For 8 tin-doped crystals, the substitution energy, distance to the site's neighbours and change in volume per atom were calculated with MACE-MPA-0 using MACE and are given below.

| crystal | crystal structure | defect | substitution energy (eV) | mean distance to neighbours (Å) | change in volume (%) |
|---|---|---|---|---|---|
| GeTe | R3m | Sn-doped, cell of 54 atoms | -0.302 | 3.1571 | 0.65 |
| YAl3 | P6_3/mmc | Sn-doped, cell of 24 atoms | 0.327 | 3.0551 | 1.34 |
| AlIn2SbAs2 | P3m1 | Sn-doped, −1.6% biaxial strain in the (0001) plane, cell of 24 atoms | 0.371 | 2.7614 | 0.22 |
| AlCuRu | half-Heusler | Sn-doped, cell of 24 atoms | 0.568 | 2.5358 | 1.65 |
| ZrCoSb | half-Heusler | Sn-doped, cell of 24 atoms | 0.691 | 2.6580 | 0.32 |
| Al4As3P | Amm2 | Sn-doped, cell of 64 atoms | 1.137 | 2.6026 | 0.36 |
| Al6SbAs5 | P3m1 | Sn-doped, cell of 48 atoms | 1.720 | 2.6505 | 1.25 |
| ZrHf2Ti2N5 | R3m | Sn-doped, cell of 40 atoms | 6.008 | 2.2811 | 0.55 |

Crystals with a larger distance to the site's neighbours mostly have a lower substitution energy. Sn-doped Al6SbAs5 and Sn-doped AlCuRu run against this tendency. The distance to the site's neighbours is 2.6505 Å for Sn-doped Al6SbAs5 and 2.5358 Å for Sn-doped AlCuRu, but the substitution energy of Sn-doped Al6SbAs5, 1.720 eV, is higher than that of Sn-doped AlCuRu, 0.568 eV. Among these crystals, the substitution energy is highest for Sn-doped ZrHf2Ti2N5, at 6.008 eV, and lowest for Sn-doped GeTe, at -0.302 eV. Defect energies are for neutral defects, with atoms exchanged against the pure elements.